The table holds calculated bulk modulus and Poisson's ratio of 16 crystals of four elements. Method: PET-OMat-S. Program: UPET.

```
crystal             bulk modulus (GPa)  Poisson's ratio
Ta3CrCN3 (Pm)                   323.87           0.2405
MgCr4CuSe8 (F-43m)               67.76           0.3331
ZrHf5CN5 (Cm)                   246.87           0.2529
AlIn3SbAs3 (R3m)                 46.76           0.2799
Cd4TeSe2S (Pmm2)                 43.11           0.3405
MnFeNi5Pd (P4/mmm)              134.37           0.2396
ZnCd2HgS4 (Pc)                   54.88           0.3363
GaInAg2Te4 (Aem2)                36.09           0.3427
HfCoNiSi2 (I-4m2)               178.54           0.3021
FeNi4GeO8 (F-43m)               165.55           0.3353
Mg4ZnTe3S2 (R3m)                 41.48           0.3322
SiGe4SnN8 (R3m)                 208.60           0.2042
TiVMnFe (P4mm)                  198.87           0.2935
Nb5TeSeS2 (Cm)                  110.40           0.2639
InCuSeS (C2)                     54.35           0.3367
BaSrHf2O6 (P4/mmm)              159.85           0.2451
```

The bulk modulus is highest for Ta3CrCN3 (323.87 GPa) and lowest for GaInAg2Te4 (36.09 GPa). Sorted by Poisson's ratio, the crystals show a mostly falling bulk modulus. A crystal with a higher Poisson's ratio usually has a lower bulk modulus.

Compare FeNi4GeO8 and AlIn3SbAs3. For FeNi4GeO8, the Poisson's ratio is 0.3353, for AlIn3SbAs3 it is 0.2799. So the Poisson's ratio of FeNi4GeO8 is higher. But the bulk modulus of FeNi4GeO8, 165.55 GPa, is higher than that of AlIn3SbAs3, 46.76 GPa. The crystals that contain nitrogen number 3. Their bulk modulus is 259.78 GPa on average, against 99.39 GPa for the others. Ta3CrCN3 and MnFeNi5Pd almost match in Poisson's ratio (0.2405, 0.2396). In bulk modulus they differ clearly (323.87 GPa, 134.37 GPa).